### Crystals that contain gallium: density and mean nearest-neighbour distance

The table lists density and mean nearest-neighbour distance for 14 crystals that contain gallium, all calculated with optB88-vdW in CP2K 2026.2.

```
crystal	structure	density (g/cm³)	mean nearest-neighbour distance (Å)
LaGa2Pd2	P4/nmm	8.09	2.702
GaTe	rock salt	6.08	2.997
Ga5BP2N4	P3m1	4.95	1.950
GaInSe3	P6_3/mmc	5.34	2.639
Ga5CuSe8	F-43m	5.42	2.511
GaInS3	P6_3/mmc	4.25	2.484
GaInAs2	P-4m2	5.14	2.566
Al3Ga2InN6	P3m1	4.87	1.937
Ga2Ge2Te5	P-3m1	5.97	2.882
LaGaPd2Sb	Pma2	8.16	2.712
GaBP2	P-4m2	3.68	2.130
Ga5Sb2AsP2	P1	4.81	2.477
GaIn3As4	P-43m	5.20	2.593
Y6AlGaC2	Fm-3m	4.72	2.633
```

On the whole, the crystals with a higher density are also those with a larger mean nearest-neighbour distance, with some exceptions. Against the trend, the mean nearest-neighbour distance of Ga5BP2N4 (1.950 Å) is smaller than that of GaInS3 (2.484 Å), even though the density of Ga5BP2N4 is higher, 4.95 g/cm³ against 4.25 g/cm³. Likewise, Ga5CuSe8 has a higher density than Y6AlGaC2 (5.42 g/cm³ vs. 4.72 g/cm³), and still the mean nearest-neighbour distance of Ga5CuSe8, 2.511 Å, is smaller than that of Y6AlGaC2, 2.633 Å. LaGaPd2Sb shows the highest density here (8.16 g/cm³), GaBP2 the lowest (3.68 g/cm³).

Calculations of this kind do not show whether all of these crystals can be made, and some of them exist only on paper.